### Degree of spin polarisation near the Fermi level and Fermi velocity of crystals that contain cobalt

We calculated the degree of spin polarisation near the Fermi level and Fermi velocity of 7 crystals that contain cobalt with PBE, using the unnamed plane-wave code. The results are shown in the table below.

\begin{tabular}{lrrr}
\hline
crystal & structure & degree of spin polarisation (\%) & mean Fermi velocity (×10⁵ m/s) \\
\hline
CoSn & NiAs type & 32.7 & 4.727 \\
FeCoPt2 & P4/mmm & 47.5 & 3.698 \\
FeCo & Imma & 58.1 & 3.866 \\
FeCoNi2 & P4/mmm & 59.3 & 3.256 \\
FeCo & Cmmm & 62.1 & 3.765 \\
FeCoPd2 & P4/mmm & 64.6 & 3.311 \\
ZnCoPdPt & Pmm2 & 70.4 & 2.789 \\
\hline
\end{tabular}

Among these crystals, the degree of spin polarisation near the Fermi level is highest for ZnCoPdPt, where it reaches 70.4 %. It is lowest for CoSn, at 32.7 %. As a rule, crystals with a higher degree of spin polarisation near the Fermi level have a lower Fermi velocity, though the rule does not hold in every case. FeCo (Imma) does not follow this pattern. Its degree of spin polarisation near the Fermi level of 58.1 % is higher than the 47.5 % of FeCoPt2, yet its Fermi velocity, 3.866 ×10⁵ m/s, is higher than that of FeCoPt2 (3.698 ×10⁵ m/s). We might expect a steady trend when one element moves down its group. In FeCoNi2 59.3 %, FeCoPd2 64.6 %, FeCoPt2 47.5 %, however, the degree of spin polarisation near the Fermi level goes up at some steps and down at others.